**Density of states near the Fermi level and mean nearest-neighbour distance of films with (10-10) faces from calculation**

For 13 films with (10-10) faces I calculated the density of states near the Fermi level and mean nearest-neighbour distance with PBEsol, running the calculations in GPAW 26.7.0. The results are in the table that follows.

| crystal | crystal structure | film | DOS within 0.2 eV of the Fermi level (states/eV per atom) | mean nearest-neighbour distance (Å) |
|---|---|---|---|---|
| CsY(10-10) | – | 8 Å, Cs at the surface | 1.761 | 3.488 |
| Cs5Rb2Y7(10-10) | – | 8 Å, Rb at the surface | 1.678 | 3.489 |
| Zr(10-10) | hcp | 11.0 Å | 1.365 | 3.102 |
| Hf(10-10) | hcp | 8.2 Å | 1.285 | 3.038 |
| Ru(10-10) | hcp | 11.6 Å | 1.153 | 2.609 |
| Ta2C(10-10) | CdI2 type | 10.7 Å | 0.706 | 2.146 |
| MoN(10-10) | NiAs type | 5.0 Å | 0.573 | 2.065 |
| CuSn(10-10) | NiAs type | 3.6 Å | 0.513 | 2.534 |
| K2HgAs(10-10) | P6_3/mmc | 4.5 Å | 0.423 | 2.895 |
| Zn3Pb2(10-10) | – | 11 Å, Pb at the surface | 0.332 | 2.586 |
| Mg2Zn3(10-10) | – | 11 Å, Mg at the surface | 0.322 | 2.586 |
| Ge3C(10-10) | P6_3mc | 15.6 Å | 0.186 | 2.113 |
| Ag2F(10-10) | CdI2 type | 10.2 Å | 0.104 | 2.365 |

Of all the crystals here, CsY(10-10) has the highest density of states near the Fermi level (1.761 states/eV per atom), while Ag2F(10-10) has the lowest (0.104 states/eV per atom). A higher density of states near the Fermi level usually goes with a larger mean nearest-neighbour distance here. The tendency does not hold for MoN(10-10) and Mg2Zn3(10-10). The density of states near the Fermi level of MoN(10-10) is 0.573 states/eV per atom and that of Mg2Zn3(10-10) is 0.322 states/eV per atom, but the mean nearest-neighbour distance of MoN(10-10), 2.065 Å, is smaller than the 2.586 Å of Mg2Zn3(10-10).